**Effective electron mass and minimum direct gap of crystals of space group I4_1/amd**

Below are the effective electron mass and minimum direct gap for 12 crystals of space group I4_1/amd. All values were calculated with r2SCAN using VASP 6.6.1.

| crystal | electron mass (mₑ) | minimum direct gap (eV) |
|---|---|---|
| CaZnO2 | 0.352 | 3.64 |
| LaVO4 | 1.236 | 3.44 |
| BaLi2O2 | 0.452 | 3.39 |
| TiO2 | 0.627 | 2.82 |
| ScInN2 | 0.219 | 2.15 |
| YInN2 | 0.197 | 1.80 |
| SrAg2O2 | 0.871 | 1.78 |
| CaCu2O2 | 0.259 | 1.72 |
| LuInN2 | 0.164 | 1.55 |
| Cu2PbO2 | 0.361 | 1.27 |
| YVSe4 | 0.566 | 0.65 |
| LuVSe4 | 0.548 | 0.62 |

The minimum direct gap and the effective electron mass show no clear relation in this table.